Crystals of space group Pmn2_1: formation energy, minimum optical phonon frequency and maximum zone-centre phonon frequency without LO shift

The formation energy, minimum optical phonon frequency and maximum zone-centre phonon frequency without LO shift of 15 crystals of space group Pmn2_1 were calculated with PET-OMat-S, using UPET 0.3.1, and are collected in the table.

| crystal | formation energy (eV/atom) | min. optical phonon at Γ (cm⁻¹) | max. phonon at Γ, no LO shift (cm⁻¹) |
|---|---|---|---|
| ZnGa4Au | -0.072 | -26 | 185.9 |
| ScNbSn2 | -0.205 | 60 | 221.8 |
| NbMnGa2 | -0.138 | 74 | 252.2 |
| NiIrGe | -0.193 | 63 | 258.3 |
| MgNi2AgGe2 | -0.219 | 60 | 258.6 |
| TiCoGe2 | -0.272 | 75 | 287.7 |
| ZnCuSi2 | 0.216 | 52 | 339.4 |
| Hf2GaSi | -0.678 | 80 | 357.9 |
| Ru2SiGe | -0.378 | 111 | 383.3 |
| TiTaSiGe | -0.330 | 76 | 389.7 |
| TiAl2Co | -0.398 | 122 | 393.9 |
| MnFeNi2P2 | -0.528 | 102 | 420.2 |
| Ga2PN | -0.260 | 78 | 549.1 |
| Al4SiGeS10 | -0.730 | -52 | 565.2 |
| FeCoB2 | -0.359 | 189 | 731.1 |

At 0.216 eV/atom, the formation energy of ZnCuSi2 is the highest in the table. That of Al4SiGeS10, -0.730 eV/atom, is the lowest. Crystals with a higher maximum zone-centre phonon frequency without LO shift mostly have a lower formation energy. The tendency does not hold for Ga2PN and Hf2GaSi. Although Ga2PN has the higher maximum zone-centre phonon frequency without LO shift of the two (549.1 cm⁻¹, 357.9 cm⁻¹), its formation energy of -0.260 eV/atom is higher than the -0.678 eV/atom of Hf2GaSi. A negative frequency in the table stands for an imaginary phonon mode, so the structure is not stable in the form considered. Whether each of these crystals can be made is not something such calculations reveal, and some are known only on paper.